### Results for films with (001) faces that contain palladium: mean nearest-neighbour distance and work function

Using VASP with LDA, we computed the mean nearest-neighbour distance and work function of 9 films with (001) faces that contain palladium. The table gives the values.

| crystal | crystal structure | film | mean nearest-neighbour distance (Å) | work function (eV) |
|---|---|---|---|---|
| PdSi(001) | Pnma | 12.1 Å | 2.41 | 4.783 |
| PdAs2(001) | C2/c | 13.3 Å | 2.42 | 4.909 |
| PdSe2(001) | Pa-3 | 9.2 Å | 2.44 | 4.994 |
| Cu3PdAs2(001) | P-4m2 | 17.7 Å | 2.49 | 5.020 |
| CuAgPd(001) | – | 9 Å, Cu at the surface | 2.50 | 5.067 |
| LiAgPd(001) | – | 9 Å, Li at the surface | 2.57 | 3.231 |
| Ag2Pd(001) | – | 9 Å, Ag at the surface | 2.68 | 4.854 |
| AgAuPd(001) | – | 9 Å, Au at the surface | 2.69 | 5.482 |
| Ag2PdSn(001) | Pmmn | 10.3 Å | 2.77 | 4.854 |

The largest mean nearest-neighbour distance in the table was found for Ag2PdSn(001), at 2.77 Å. The smallest mean nearest-neighbour distance was that of PdSi(001), at 2.41 Å. The mean nearest-neighbour distance did not follow the work function in any clear way here.